Formation energy, density and mean nearest-neighbour distance of crystals of space group R3m that contain selenium

This section reports calculated formation energy, density and mean nearest-neighbour distance for 9 crystals of space group R3m that contain selenium. All values come from r2SCAN+rVV10 calculations carried out in VASP 6.6.1. These results do not establish that all the crystals listed can be made, and some of them exist only on paper.

| crystal | formation energy (eV/atom) | density (g/cm³) | mean nearest-neighbour distance (Å) |
|---|---|---|---|
| Ge3Bi2Te4Se2 | -0.1267 | 6.9 | 2.872 |
| InGe2SbSe5 | -0.3266 | 5.7 | 2.692 |
| ZnHgTeSe | -0.4045 | 6.9 | 2.545 |
| PbBiSbSe4 | -0.4071 | 7.1 | 2.866 |
| In2SeS | -0.6887 | 5.1 | 2.585 |
| ScGe2BiSe5 | -0.7096 | 5.8 | 2.683 |
| Ga2SeS | -0.7333 | 4.5 | 2.396 |
| Al2SeS | -0.9287 | 2.9 | 2.377 |
| ScGaTeSe2 | -1.0783 | 5.3 | 2.678 |

Of the crystals listed, PbBiSbSe4 has the highest density, at 7.1 g/cm³, and Al2SeS the lowest density, at 2.9 g/cm³. Taken as a whole, the table suggests that a larger mean nearest-neighbour distance usually accompanies a higher density.

One departure from the trend involves ZnHgTeSe and InGe2SbSe5. The density is 6.9 g/cm³ for ZnHgTeSe and 5.7 g/cm³ for InGe2SbSe5, whereas the mean nearest-neighbour distance is 2.545 Å and 2.692 Å respectively, so the mean nearest-neighbour distance of ZnHgTeSe is smaller despite its higher density. Along the series Al2SeS 2.9 g/cm³, Ga2SeS 4.5 g/cm³, In2SeS 5.1 g/cm³, in which a single element is replaced by the one below it in the same group, the density rises at every step.